## Transverse speed of sound, Young's modulus and formation energy for crystals that contain oxygen

The table lists the transverse speed of sound, Young's modulus and formation energy of 18 crystals that contain oxygen, calculated with MACE-MPA-0 in MACE 0.3.16.

| crystal | structure | transverse speed of sound (km/s) | Young's modulus (GPa) | formation energy (eV/atom) |
|---|---|---|---|---|
| SiCO4 | C222_1 | 4.774 | 134 | −1.964 |
| Mg6SnO7 | R-3m | 3.769 | 158 | −2.517 |
| K2TiO3 | Immm | 3.571 | 110 | −2.147 |
| BaSrZrRuO6 | F-43m | 3.534 | 198 | −2.651 |
| BaSc2ZrO6 | Pmc2_1 | 3.531 | 171 | −3.387 |
| YTaO4 | P2_1/c | 3.526 | 221 | −3.371 |
| Ca2MgAs2H4O10 | P-1 | 3.411 | 99 | −2.016 |
| Ba2AlOsO6 | Fm-3m | 3.118 | 192 | −2.377 |
| Y5In3O12 | P1 | 3.092 | 150 | −2.907 |
| Mg3CdO4 | Amm2 | 2.884 | 83 | −2.314 |
| MgZn5O6 | Cm | 2.860 | 111 | −1.772 |
| SrO | P6_3/mmc | 2.662 | 76 | −2.812 |
| Lu4NbAlO10 | Cc | 2.471 | 112 | −3.452 |
| Zr4Te3SO4 | R3 | 2.189 | 89 | −2.165 |
| Ba2CdO3 | Pnma | 2.181 | 79 | −2.162 |
| Zr2N2O | I4/mmm | 2.173 | 56 | −2.073 |
| Ge2SnO6 | C2 | 1.986 | 41 | −1.700 |
| LiTaO3 | Cmcm | 1.645 | 40 | −2.708 |

A higher Young's modulus tends to go with a higher transverse speed of sound. YTaO4 is an exception: its Young's modulus is higher than that of SiCO4 (221 GPa against 134 GPa), yet its transverse speed of sound is lower (3.526 km/s against 4.774 km/s). Another exception concerns Ba2AlOsO6, whose Young's modulus of 192 GPa is higher than the 110 GPa of K2TiO3, but whose transverse speed of sound of 3.118 km/s is lower than the 3.571 km/s of K2TiO3. The transverse speed of sound is highest for SiCO4 and lowest for LiTaO3, at 4.774 km/s and 1.645 km/s.